For 12 point defects in crystals that contain sulfur, substitution energy and density of states near the Fermi level were calculated with PBE+D3(BJ), using GPAW 26.7.0.

<table>
<tr><th>crystal</th><th>crystal structure</th><th>defect</th><th>substitution energy (eV)</th><th>DOS within 0.4 eV of the Fermi level (states/eV per atom)</th></tr>
<tr><td>NbSbS4</td><td>P3m1</td><td>Ti-doped, cell of 24 atoms</td><td>-0.840</td><td>0.54</td></tr>
<tr><td>NbWS4</td><td>P-6m2</td><td>N-doped, cell of 24 atoms</td><td>1.956</td><td>0.41</td></tr>
<tr><td>Bi4SeS</td><td>P-3m1</td><td>Cl-doped, cell of 36 atoms</td><td>-0.951</td><td>0.38</td></tr>
<tr><td>VWS4</td><td>P-6m2</td><td>Ga-doped, cell of 24 atoms</td><td>3.568</td><td>0.36</td></tr>
<tr><td>NbMoS4</td><td>P-6m2</td><td>W-doped, +3% biaxial strain in the (0001) plane, cell of 24 atoms</td><td>0.764</td><td>0.31</td></tr>
<tr><td>HfSnTe2S2</td><td>P3m1</td><td>Ga-doped, −0.5% biaxial strain in the (0001) plane, cell of 24 atoms</td><td>-0.257</td><td>0.29</td></tr>
<tr><td>NbWMo2S8</td><td>P3m1</td><td>Bi-doped, cell of 36 atoms</td><td>5.303</td><td>0.28</td></tr>
<tr><td>Sn2TeSeS2</td><td>P3m1</td><td>I-doped, +1% biaxial strain in the (0001) plane, cell of 24 atoms</td><td>-0.902</td><td>0.24</td></tr>
<tr><td>Hf2Te2SeS</td><td>P3m1</td><td>Zr-doped, cell of 36 atoms</td><td>-0.201</td><td>0.23</td></tr>
<tr><td>TaW2MoS8</td><td>P-6m2</td><td>Te-doped, cell of 36 atoms</td><td>1.650</td><td>0.19</td></tr>
<tr><td>HfTiSn2S8</td><td>Cm</td><td>Bi-doped, cell of 24 atoms</td><td>0.851</td><td>0.18</td></tr>
<tr><td>ReW2MoS8</td><td>Pmm2</td><td>Nb-doped, cell of 24 atoms</td><td>-2.204</td><td>0.13</td></tr>
</table>

Of all crystals here, Bi-doped NbWMo2S8 has the highest substitution energy and Nb-doped ReW2MoS8 the lowest. Between the density of states near the Fermi level and the substitution energy of these crystals no clear connection appears. 5 crystals here contain tungsten. Their substitution energy averages 2.055 eV, against -0.219 eV for the others. The defects carry no charge. Atoms removed or added are exchanged with the pure elements.